Values of minimum optical phonon frequency and lattice parameter c in crystals with the wurtzite structure

For 10 crystals with the wurtzite structure, the minimum optical phonon frequency and lattice parameter c given below were calculated with CHGNet 0.3.0 using the chgnet package.

| crystal | min. optical phonon at Γ (cm⁻¹) | c (Å) |
|---|---|---|
| CdS | 31 | 6.918 |
| SiC | 158 | 5.069 |
| HgSe | 21 | 7.451 |
| GaAs | 24 | 6.735 |
| CdTe | 16 | 7.693 |
| LiF | 118 | 4.936 |
| HgS | 41 | 7.023 |
| LiBr | 30 | 6.599 |
| SiSn | −30 | 7.022 |
| CuH | 63 | 4.675 |

Where the lattice parameter c is larger, the minimum optical phonon frequency is usually lower. One departure from the trend concerns HgS and GaAs. The lattice parameter c is 7.023 Å for HgS and 6.735 Å for GaAs, while the minimum optical phonon frequency is 41 cm⁻¹ and 24 cm⁻¹ respectively, so the minimum optical phonon frequency of HgS is higher. Another counterexample is SiC, whose lattice parameter c is larger than that of CuH (5.069 Å against 4.675 Å), while its minimum optical phonon frequency, at 158 cm⁻¹, is higher than the 63 cm⁻¹ of CuH. The lattice parameter c ranges from 4.675 Å for CuH to 7.693 Å for CdTe. In the table, negative phonon frequencies denote imaginary frequencies, which indicate that the structure is not stable in this form.